The table covers 14 crystals of space group P3m1 that contain sulfur. Its columns give the formation energy and band gap, computed with PBE in Quantum ESPRESSO.

```
crystal     formation energy (eV/atom)  band gap (eV)
Hg8Te3Se4S                       -0.15          0.000
ZnCuSeS                          -0.43          0.000
GaAuS2                           -0.23          0.000
Hg8Te3SeS4                       -0.11          0.000
Cd8Te3SeS4                       -0.53          0.153
Zn6TeSe2S3                       -0.68          0.175
Zn8Te3Se4S                       -0.58          0.312
Zn6TeSe4S                        -0.65          0.317
Ge3TeSeS                         -0.16          0.426
Zn8Te3SeS4                       -0.60          0.457
Na2Li2SeS3                       -0.85          0.859
ScCuS2                           -1.30          0.877
BeCdSeS                          -0.58          1.007
Mg8Te3SeS4                       -1.15          1.691
```

Crystals with a higher formation energy tend to have a smaller band gap. The rule is not strict. BeCdSeS is an exception. Its formation energy is higher than that of Zn6TeSe2S3 (-0.58 eV/atom against -0.68 eV/atom). Yet its band gap is larger: 1.007 eV against 0.175 eV. Going down a group gives a clean trend here: Zn8Te3SeS4 -0.60 eV/atom, Cd8Te3SeS4 -0.53 eV/atom, Hg8Te3SeS4 -0.11 eV/atom. The formation energy increases each time. Of all the crystals here, Hg8Te3SeS4 has the highest formation energy: -0.11 eV/atom. At the other end sits ScCuS2, with -1.30 eV/atom.

Expect PBE band gaps to be smaller than measured ones, as a rule. Whether each crystal can be made is not shown by these calculations. Some exist only on paper.